### Table of density, mean nearest-neighbour distance and minimum direct gap for crystals of space group P4/mmm

Calculations with LAK in VASP gave density, mean nearest-neighbour distance and minimum direct gap for 14 crystals of space group P4/mmm. The table collects the results. No calculation enters the mean atomic mass. It is fixed by the composition.

| crystal | density (g/cm³) | mean nearest-neighbour distance (Å) | mean atomic mass (u) | minimum direct gap (eV) |
|---|---|---|---|---|
| NaLaHf2O6 | 7.4 | 2.21 | 61 | 4.592 |
| MgHfAl2O6 | 6.1 | 1.95 | 35 | 3.733 |
| La2ScAlO6 | 6.0 | 2.09 | 45 | 3.502 |
| Sr2TiSnO6 | 5.6 | 2.15 | 44 | 3.425 |
| La2YAlO6 | 5.9 | 2.13 | 49 | 2.414 |
| TiSnPb2O6 | 8.5 | 2.16 | 68 | 2.388 |
| ZrHfSn2O6 | 6.9 | 2.25 | 60 | 2.326 |
| W2TeO9 | 6.5 | 1.90 | 53 | 2.163 |
| Sr2NbInO6 | 5.6 | 2.18 | 48 | 2.138 |
| Ba2TaAlO6 | 7.3 | 2.15 | 58 | 1.899 |
| Ba2ScTaO6 | 6.9 | 2.19 | 60 | 1.793 |
| K2PtBr4 | 4.2 | 2.74 | 85 | 1.699 |
| CaAg2IN | 6.0 | 2.55 | 79 | 1.516 |
| W3MoO12 | 6.3 | 1.91 | 52 | 0.675 |

- At 2.74 Å, K2PtBr4 has the largest mean nearest-neighbour distance in the table. At the other end stands W2TeO9, with 1.90 Å.
- The mean atomic mass and the mean nearest-neighbour distance tend to rise together in this table.
- Compare W2TeO9 with Sr2TiSnO6. The mean atomic mass of W2TeO9 is higher: 53 u against 44 u. The mean nearest-neighbour distance of W2TeO9 is smaller: 1.90 Å against 2.15 Å.
- The tendency also fails for TiSnPb2O6 and ZrHfSn2O6. TiSnPb2O6 has the higher mean atomic mass, with 68 u compared with 60 u. Its mean nearest-neighbour distance of 2.16 Å is nonetheless smaller than the value of 2.25 Å for ZrHfSn2O6.

A calculated crystal need not be one that can be made. Several of these exist only on paper.